Calculations with MACE-MPA-0+D3(BJ) in MACE give the mean nearest-neighbour distances of the 16 crystals of space group P6_3mc listed below. The mean atomic mass in the table follows from the formula alone and needs no calculation.

```
crystal    mean nearest-neighbour distance (Å)  mean atomic mass (u)
SnSiO4                                    1.67                 35.13
SiC                                       1.89                 20.05
ZnO                                       1.99                 40.69
In4PN3                                    2.22                 66.53
NaSnN                                     2.30                 51.90
Al2SeS                                    2.38                 41.25
ZnHgS2                                    2.39                 82.52
PtSeS                                     2.45                102.04
MoSeS                                     2.45                 68.99
GaInSeS                                   2.52                 73.89
HfSeS                                     2.58                 96.51
CaCdGeP2                                  2.58                 57.41
In2SeS                                    2.60                 85.17
ZrSeS                                     2.60                 67.42
Hg3AsSe4I                                 2.61                124.39
ZnTe                                      2.65                 96.49
```

Crystals with a larger mean nearest-neighbour distance mostly have a higher mean atomic mass as well. Compare ZrSeS with PtSeS: a larger mean nearest-neighbour distance for ZrSeS (2.60 Å against 2.45 Å) comes with a lower mean atomic mass (67.42 u against 102.04 u). For ZrSeS and Hg3AsSe4I, the mean nearest-neighbour distances almost match at 2.60 Å and 2.61 Å, yet the mean atomic masses are clearly apart, 67.42 u against 124.39 u. The largest mean nearest-neighbour distance belongs to ZnTe (2.65 Å), the smallest mean nearest-neighbour distance to SnSiO4 (1.67 Å).